### Sheets that contain vanadium and their mean nearest-neighbour distance and net spin moment per atom

This table covers 8 sheets that contain vanadium. For each, it gives the mean nearest-neighbour distance and net spin moment per atom. We calculated them with PBE+D3(BJ) in VASP.

| crystal | form | mean nearest-neighbour distance (Å) | net moment per atom (μB) |
|---|---|---|---|
| VMn2SbTe5 | 2 layers | 2.8191 | 1.3 |
| VBrO | 2 layers | 2.1352 | 0.7 |
| V2AsPS6 | single layer | 2.2285 | 0.4 |
| VS2 | turned 180°, S over V | 2.3430 | 0.3 |
| HfVTe2Se2 | 2 layers | 2.6201 | 0.2 |
| TiVTe2Se2 | single layer | 2.5741 | 0.2 |
| VAgP2Se6 | 2 layers | 2.3020 | 0.2 |
| VPtSe3S | 2 layers | 2.4197 | 0.2 |

VMn2SbTe5 has the largest mean nearest-neighbour distance in the table, 2.8191 Å. VBrO has the smallest, 2.1352 Å. The mean nearest-neighbour distance and the net spin moment per atom show no clear relation in this table.